Results for crystals of space group Pm-3m: densities

We ran RPBE calculations in VASP for 14 crystals of space group Pm-3m, and the table shows the resulting densities. The mean atomic mass is not a calculated result. It follows directly from the formula.

| crystal | mean atomic mass (u) | density (g/cm³) |
|---|---|---|
| ScAl3N4 | 23 | 3.95 |
| Sc3AlN4 | 27 | 4.06 |
| Ti4C3N | 30 | 4.91 |
| Al3NiN | 31 | 4.17 |
| Mg3ZnS4 | 33 | 3.07 |
| Mn3AlC | 41 | 6.02 |
| Sc3HfN4 | 46 | 6.54 |
| Nb4C3N | 53 | 7.62 |
| Co3InN | 61 | 8.68 |
| HfNb3N4 | 64 | 9.38 |
| Hf3NbN4 | 86 | 12.15 |
| HfTa3C4 | 96 | 13.70 |
| Sb | 122 | 6.56 |
| Te | 128 | 6.30 |

Among the crystals in the table, HfTa3C4 has the highest density at 13.70 g/cm³, and Mg3ZnS4 has the lowest at 3.07 g/cm³. Crystals with a higher mean atomic mass tend to have a higher density as well, though not in every case. An example that goes the other way: the mean atomic mass of Te (128 u) is higher than that of Co3InN (61 u), and still Te has a lower density, 6.30 g/cm³ compared with 8.68 g/cm³. Although its atoms are heavier, Te is the less dense of the two because they take up more room, 33.63 Å³ per atom against 11.70 Å³ for Co3InN. Averaged over the 4 crystals that contain hafnium, the density is 10.44 g/cm³. For the remaining crystals it is 5.53 g/cm³.